Lattice parameter a and bulk modulus for a set of crystals of space group P4/mmm that contain carbon

The table lists lattice parameter a and bulk modulus for 10 crystals of space group P4/mmm that contain carbon, calculated with PET-MAD-S 1.6 in UPET 0.3.1.

| crystal | a (Å) | bulk modulus (GPa) |
|---|---|---|
| Lu6ZnSnC2 | 4.70 | 97.3 |
| Sc6GaBiC2 | 4.51 | 97.3 |
| ZrHfC2 | 3.31 | 208.2 |
| Zr2CN | 3.29 | 212.1 |
| ZrMoC2 | 3.21 | 252.5 |
| TaNbC2 | 3.16 | 236.8 |
| HfTi3C4 | 3.14 | 229.2 |
| NbMoC2 | 3.13 | 263.1 |
| NbWC2 | 3.13 | 292.3 |
| TaVCN | 3.03 | 289.3 |

Bulk modulus and lattice parameter a tend to move in opposite directions here. Crystals with a higher bulk modulus mostly show a smaller lattice parameter a. ZrMoC2 and HfTi3C4 do not follow this tendency. ZrMoC2 has the higher bulk modulus (252.5 GPa against 229.2 GPa), but its lattice parameter a is larger (3.21 Å against 3.14 Å). Averaged over the 3 entries that contain niobium, the bulk modulus is 264.1 GPa, compared with 198.0 GPa for the rest.